**Computed values for crystals that contain iridium: density and volume per atom**

Here is what I got for 9 crystals that contain iridium. The table lists their density and volume per atom, all calculated with PBEsol in VASP 6.6.1. Whether all of these crystals can be made is not something these calculations show. Some of them exist only on paper.

| crystal | density (g/cm³) | volume per atom (Å³) |
|---|---|---|
| Ti7Ir (Pm-3) | 6.94 | 15.760 |
| BaSrIrO4 (I4mm) | 7.89 | 14.459 |
| NbAl2Ir (I-4m2) | 9.31 | 15.115 |
| Ir8Si7Ge (Cm) | 13.18 | 14.226 |
| Pd3Pt2IrGe3 (Pm) | 13.73 | 15.041 |
| CaZrIr4 (Pmma) | 14.59 | 17.075 |
| PdIr (R-3m) | 17.38 | 14.267 |
| TaIr6SiGe (P-6) | 18.53 | 14.291 |
| GdIr3 (Cu3Au type) | 18.78 | 16.224 |

Of all the entries, GdIr3 comes out with the highest density (18.78 g/cm³), while the lowest density belongs to Ti7Ir (6.94 g/cm³). The volume per atom tells you little about the density in this table. I don't see a consistent pattern. The relation is simple: density equals mean atomic mass over volume per atom, and with u and Å³ the conversion to g/cm³ is a factor of 1.6605. With a volume per atom of 14.226 Å³ for Ir8Si7Ge and 14.291 Å³ for TaIr6SiGe, the two are close, yet the density comes out at 13.18 g/cm³ and 18.53 g/cm³.